### Crystals of space group P3m1 that contain oxygen: mean nearest-neighbour distance, band gap and density

The mean nearest-neighbour distance, band gap and density were calculated for 15 crystals of space group P3m1 that contain oxygen. The method is LDA. The program is SIESTA 5.4.2.

```
crystal,mean nearest-neighbour distance (Å),band gap (eV),density (g/cm³)
Mg4SiGeO8,1.799,3.920,3.69
Mg4SiSnO8,1.857,2.976,4.00
LiAsO2,1.936,1.594,3.73
MgZn2O3,1.955,1.455,4.87
LiPO2,1.808,1.331,2.51
Zn3CdO4,1.968,0.242,6.22
VPbCO,1.949,0.000,7.83
ZrHfSO,2.393,0.000,9.41
MgHgO2,2.010,0.000,7.68
MgCd2SnO4,2.106,0.000,5.84
MgCd2CoO4,2.005,0.000,5.85
HfSnSO,2.458,0.000,8.20
SiPbCO,1.931,0.000,7.75
GePbCO,2.053,0.000,8.11
SnPbCO,2.206,0.000,7.85
```

Crystals with a higher density mostly have a smaller band gap. The tendency does not hold for Mg4SiSnO8 and LiPO2. The density of Mg4SiSnO8 is higher (4.00 g/cm³, against 2.51 g/cm³ for LiPO2). Its band gap is larger (2.976 eV, against 1.331 eV). Compare also Zn3CdO4 with MgCd2SnO4. Zn3CdO4 has the higher density of the two (6.22 g/cm³ and 5.84 g/cm³). Even so, the band gap of Zn3CdO4 is larger: 0.242 eV, against 0.000 eV for MgCd2SnO4. Consider SiPbCO 7.75 g/cm³, GePbCO 8.11 g/cm³, SnPbCO 7.85 g/cm³. One element goes down a group from each crystal to the next. The density does not change in one direction. Not every crystal in this list may be possible to make. The calculations do not decide this. Some exist only on paper.